### Crystals of space group Pm that contain antimony: formation energy, mean nearest-neighbour distance and density

Below are formation energy, mean nearest-neighbour distance and density of 8 crystals of space group Pm that contain antimony. None of the values is measured. They were computed in CP2K with LDA. Unlike the other columns, the mean atomic mass is taken from the formula.

```
crystal      formation energy (eV/atom)  mean atomic mass (u)  mean nearest-neighbour distance (Å)  density (g/cm³)
Al2Ga2SbP3                      −0.4097                  51.0                               2.3794              3.9
AlInSbP                         −0.2132                  73.6                               2.4976              4.6
Al2Ga2SbAs3                     −0.3407                  67.5                               2.4594              4.7
Al2Ga2SbN3                      −0.5144                  44.6                               1.9932              5.3
Al3B5Sb8                         0.4747                  69.3                               2.3024              5.6
BiSbAsPO8                       −1.6928                  47.1                               1.7024              5.8
Sn2BiSb3Te8                     −0.1690                 130.9                               3.0355              6.9
Bi3SbTe6                        −0.1702                 151.4                               3.0457              7.6
```

- The formation energy and the mean atomic mass tend to rise together. Crystals with a higher formation energy mostly have a higher mean atomic mass.
- Al3B5Sb8 goes against this trend. Its formation energy is higher than that of Bi3SbTe6, 0.4747 eV/atom against −0.1702 eV/atom. Yet its mean atomic mass is lower, 69.3 u against 151.4 u.
- The series Al2Ga2SbN3 −0.5144 eV/atom, Al2Ga2SbP3 −0.4097 eV/atom, Al2Ga2SbAs3 −0.3407 eV/atom changes one element, moving down its group. The formation energy increases every time.
- For formation energy, Al3B5Sb8 leads with 0.4747 eV/atom. BiSbAsPO8 comes last with −1.6928 eV/atom.

Not all of these crystals are known to be makeable. The calculations do not settle this. Some exist only on paper.